# Computed longitudinal speed of sound and band gap for a set of crystals that contain zinc

We calculate the longitudinal speed of sound and band gap of 10 crystals that contain zinc with r2SCAN, using the unnamed plane-wave code, and collect the results in the table below.

| crystal | longitudinal speed of sound (km/s) | band gap (eV) |
|---|---|---|
| Mg3ZnIn2 (P-62m) | 3.697 | 0.0 |
| ZnCdSn2As2P2 (P1) | 4.590 | 0.5 |
| ZnCu2GeS4 (I-42m) | 5.488 | 0.8 |
| ZnAg2SnS4 (Pmn2_1) | 4.194 | 0.8 |
| Zn2SeO (P-4m2) | 4.978 | 0.9 |
| ZnCd3Se4 (P-43m) | 3.785 | 1.2 |
| LiZnP (half-Heusler) | 6.293 | 1.6 |
| MgZnSn4O10 (Amm2) | 6.433 | 2.1 |
| Sc2ZnO4 (spinel) | 7.870 | 3.7 |
| MgZr4ZnO10 (Amm2) | 7.043 | 4.8 |

The longitudinal speed of sound ranges from 3.697 km/s for Mg3ZnIn2 up to 7.870 km/s for Sc2ZnO4. Sort the table by band gap, and the longitudinal speed of sound mostly increases along with it. Compare ZnCd3Se4 and ZnCu2GeS4: the band gap is 1.2 eV for ZnCd3Se4 and 0.8 eV for ZnCu2GeS4, while the longitudinal speed of sound is 3.785 km/s and 5.488 km/s. So ZnCd3Se4 has the larger band gap but a lower longitudinal speed of sound. Split the table into the 4 crystals that contain oxygen and the rest. The mean longitudinal speed of sound is 6.581 km/s in the first group and 4.675 km/s in the second.